Calculations with PET-OMat-S in UPET 0.3.1 yield the density, formation energy, bulk modulus and Poisson's ratio of 13 crystals that contain arsenic, which the table collects.

| crystal | structure | density (g/cm³) | formation energy (eV/atom) | bulk modulus (GPa) | Poisson's ratio |
|---|---|---|---|---|---|
| Al2In4Sb3As3 | Cm | 5.0 | -0.1740 | 45 | 0.2877 |
| Ga2InSbAs2 | Imm2 | 5.3 | -0.2105 | 49 | 0.2612 |
| GaInAs2 | R3m | 5.2 | -0.2557 | 51 | 0.2679 |
| Cd2Ge2As3P | C2 | 5.1 | -0.0825 | 53 | 0.2778 |
| AlGa3InAs4P | Cm | 4.7 | -0.3467 | 60 | 0.2522 |
| Li4Zn4As3P | P-43m | 4.4 | -0.5321 | 65 | 0.1944 |
| Al4InAs2P3 | Cm | 3.4 | -0.4926 | 71 | 0.2629 |
| Al3As2P | Cm | 3.2 | -0.5249 | 72 | 0.2575 |
| Al6AsP5 | Cm | 2.5 | -0.6015 | 80 | 0.2600 |
| NbAs2 | C2/m | 7.2 | -0.4772 | 110 | 0.2379 |
| NiPtAs4 | P2_1/c | 8.8 | -0.3593 | 125 | 0.2906 |
| Hf2Ni8As3P | Amm2 | 9.9 | -0.5612 | 177 | 0.3348 |
| Ta4AsP3 | C2 | 11.3 | -0.8110 | 203 | 0.2710 |

Of the crystals in the table, Ta4AsP3 has the highest bulk modulus, 203 GPa, and Al2In4Sb3As3 the lowest bulk modulus, 45 GPa. A higher bulk modulus is, for the most part, accompanied by a lower formation energy. Compare NiPtAs4 and Li4Zn4As3P: the first has the higher bulk modulus, 125 GPa against 65 GPa, but its formation energy is higher, -0.3593 eV/atom against -0.5321 eV/atom.